### Computed shear modulus and lattice parameter c for crystals of the CdI2 type

The 10 crystals of the CdI2 type in the table below were treated with rev-vdW-DF2 in VASP, and their calculated shear modulus and lattice parameter c are listed.

| crystal | shear modulus (GPa) | c (Å) |
|---|---|---|
| CoI2 | 13.43 | 6.2473 |
| SiSe2 | 26.64 | 6.1105 |
| PtTe2 | 34.69 | 5.2436 |
| HfSe2 | 25.09 | 6.1663 |
| TiSe2 | 27.38 | 5.9840 |
| CoCl2 | 11.15 | 5.6895 |
| SnBr2 | 7.48 | 6.3040 |
| PtSe2 | 37.16 | 4.9803 |
| CoBr2 | 10.71 | 6.0627 |
| HfS2 | 27.48 | 5.8273 |

Values of the shear modulus range from 7.48 GPa for SnBr2 to 37.16 GPa for PtSe2. In general, the shear modulus tends to be lower where the lattice parameter c is larger. SiSe2 and CoCl2 depart from this pattern: with 6.1105 Å against 5.6895 Å, SiSe2 has the larger lattice parameter c, yet its shear modulus of 26.64 GPa is higher than the 11.15 GPa found for CoCl2. A further exception is CoI2: its lattice parameter c of 6.2473 Å is larger than that of CoBr2 (6.0627 Å), yet its shear modulus, 13.43 GPa, is higher than the 10.71 GPa found for CoBr2. SiSe2 and CoBr2 have almost the same lattice parameter c (6.1105 Å and 6.0627 Å) but clearly different values of the shear modulus (26.64 GPa and 10.71 GPa).